# The band gap, lattice parameter a and density of crystals of space group Im-3m that contain oxygen

For this report I calculated the band gap, lattice parameter a and density of 10 crystals of space group Im-3m that contain oxygen with PBE, using VASP 6.6.1, and the results are collected in the table. Unlike the other columns, the mean atomic mass comes from the formula and not from the calculations. I should point out that these calculations cannot tell whether every one of these crystals can be made. Some of them exist only on paper.

```
crystal      band gap (eV)  a (Å)  mean atomic mass (u)  density (g/cm³)
Sr4ZrTi3O12            2.0  8.002                  38.9            5.037
Sr4Zr3TiO12            2.7  8.237                  43.2            5.135
Re3MoO12               0.0  7.598                  52.9            6.409
La4Al3FeO12            0.0  7.628                  44.2            6.617
Ba4TiSn3O12            1.9  8.300                  57.3            6.653
Ba4ZrSn3O12            2.2  8.397                  59.4            6.668
La4AlFe3O12            0.0  7.715                  47.1            6.812
ReW3O12                0.0  7.649                  58.1            6.899
BaSr3Hf4O12            3.7  8.304                  65.3            7.576
Ba3SrHf4O12            3.6  8.359                  70.3            7.992
```

There is a rough trend in the table. The crystals with a larger lattice parameter a usually also have a larger band gap. For Ba4ZrSn3O12 and BaSr3Hf4O12, the relation is reversed. The lattice parameter a of Ba4ZrSn3O12 is larger (8.397 Å against 8.304 Å), but its band gap is smaller (2.2 eV against 3.7 eV). I found that Ba4TiSn3O12 and BaSr3Hf4O12 are very close in lattice parameter a, with 8.300 Å and 8.304 Å, while the band gap is 1.9 eV for the first and 3.7 eV for the second.